The following table brings together 7 single layers, with net spin moment per atom and band gap for each, as calculated with HSE03 in the program VASP. Before these calculations, the crystal structures had been relaxed with a different method, PBEsol.

```
crystal	net moment per atom (μB)	band gap (eV)
CoCl2	1.00	3.6
CoNiBr4	0.83	2.7
CrSbS3	0.60	0.0
Mn2AsPO6	1.00	3.0
Mn2AsPSe6	0.80	0.0
CrSnTe3	0.60	0.7
MnCl2	1.67	4.2
```

There is a general trend linking the two properties. Crystals whose band gap is larger mostly have a net spin moment per atom that is larger too. The comparison between CrSnTe3 and Mn2AsPSe6 breaks the pattern. The band gap is 0.7 eV for CrSnTe3 and 0.0 eV for Mn2AsPSe6, but the net spin moment per atom of CrSnTe3, 0.60 μB, is smaller than the 0.80 μB found for Mn2AsPSe6.